Using PBE in SIESTA, we obtained the surface energy and band gap of 10 films that contain indium. The table shows them.

| crystal | crystal structure | film | surface energy (J/m²) | band gap (eV) |
|---|---|---|---|---|
| GaInO3(100) | C2/m | 6.5 Å | 0.440 | 1.721 |
| YInN2(110) | P4/mmm | 7.2 Å | 0.883 | 0.000 |
| InNi2Sb(100) | Pmn2_1 | 7.6 Å | 1.169 | 0.000 |
| Ga3In2As5(100) | Imm2 | 6.3 Å | 0.563 | 0.486 |
| In2Au(110) | antifluorite | 4.7 Å | 0.580 | 0.000 |
| In2Bi(11-20) | P6_3/mmc | 5.5 Å | 0.289 | 0.000 |
| InN(110) | zinc blende | 3.5 Å | 1.060 | 1.302 |
| YScInN3(110) | I4mm | 9.5 Å | 0.883 | 0.733 |
| InCuO2(10-10) | R-3m | 5.7 Å | 1.247 | 0.000 |
| Sc2Al2InN5(110) | C2/m | 8.8 Å | 2.087 | 0.655 |

We find no clear link between band gap and surface energy in these crystals.